Below are the elastic constant C13 and Debye temperature of 13 crystals that contain indium. Every value was computed with MACE-MPA-0 using MACE 0.3.16.

| crystal | structure | C13 (GPa) | elastic Debye temperature (K) |
|---|---|---|---|
| Ca3In3CdPb | R-3m | 21 | 155.1 |
| InAlSb2 | R3m | 26 | 210.4 |
| AlIn2Sb3 | I-4m2 | 36 | 199.8 |
| Al2In2Sb2PN | P3m1 | 40 | 242.4 |
| AlGa3In4P8 | P3m1 | 41 | 334.3 |
| GaIn2SbAs2 | I-4m2 | 41 | 213.8 |
| RbHf2InO6 | P4/mmm | 46 | 415.2 |
| Y2InSn5 | I4/mmm | 48 | 189.1 |
| GaIn3S6 | R3 | 49 | 257.2 |
| AlInSbN | R3m | 53 | 235.5 |
| In2Cd2O5 | P6_3/mmc | 79 | 270.9 |
| LuGaIn2O6 | P-6m2 | 97 | 394.9 |
| Sc2Al3In3O12 | R3 | 98 | 586.9 |

Sc2Al3In3O12 has the highest elastic constant C13 in the table, at 98 GPa, while Ca3In3CdPb has the lowest elastic constant C13, at 21 GPa. On the whole, crystals with a higher elastic constant C13 also have a higher Debye temperature, though the trend is not strict. One exception is Y2InSn5 against Al2In2Sb2PN: Y2InSn5 has the higher elastic constant C13 (48 GPa against 40 GPa), yet its Debye temperature is lower, at 189.1 K compared with 242.4 K. The elastic constant C13 of LuGaIn2O6 and of Sc2Al3In3O12 is nearly identical, at 97 GPa and 98 GPa, yet the Debye temperature is 394.9 K for LuGaIn2O6 and 586.9 K for Sc2Al3In3O12. Of the crystals in the table, 4 contain oxygen. Their mean elastic constant C13 is 80 GPa, while that of the others is 39 GPa.